**Change in volume per atom and density of states near the Fermi level for a set of point defects in crystals that contain sulfur**

Listed below are 12 point defects in crystals that contain sulfur. For each, the change in volume per atom and density of states near the Fermi level were obtained by calculation with r2SCAN in VASP 6.6.1.

| crystal | crystal structure | defect | change in volume (%) | DOS within 0.4 eV of the Fermi level (states/eV per atom) |
|---|---|---|---|---|
| Ge3C2S2 | P3 | Cl-doped, cell of 28 atoms | 2.054 | 0.209 |
| Cu3SbS4 | I-42m | 8.33% Zn | 1.327 | 0.272 |
| NbSnS2 | P6_3/mmc | 25% O | -8.758 | 0.292 |
| TaPbS2 | P6_3/mmc | 25% O | -8.546 | 0.301 |
| Cu3AsS4 | P-43m | Cl-doped, cell of 32 atoms | 1.254 | 0.347 |
| Co3Pb2S2 | R-3m | 12.5% Al | -1.911 | 0.450 |
| Rh3Pb2S2 | R-3m | N-doped, cell of 28 atoms | -1.899 | 0.458 |
| Hf2S | P6_3/mmc | I-doped, cell of 24 atoms | 2.594 | 0.487 |
| ReMoTe2S2 | Imm2 | 25% Sb | 2.142 | 0.490 |
| Co9S8 | Fm-3m | Ga-doped, cell of 34 atoms | 4.077 | 0.541 |
| TiS | NiAs type | 12.5% Se | 2.069 | 0.628 |
| NiS | R3m | 16.7% Cl | 4.221 | 0.633 |

With respect to the change in volume per atom, the extremes are NiS with 16.7% Cl at 4.221 % and NbSnS2 with 25% O at -8.758 %. A larger change in volume per atom goes, as a rule, with a higher density of states near the Fermi level. An exception is Cl-doped Ge3C2S2 compared with Co3Pb2S2 with 12.5% Al. Although Cl-doped Ge3C2S2 has the larger change in volume per atom, 2.054 % against -1.911 %, its density of states near the Fermi level of 0.209 states/eV per atom is lower than the 0.450 states/eV per atom of Co3Pb2S2 with 12.5% Al.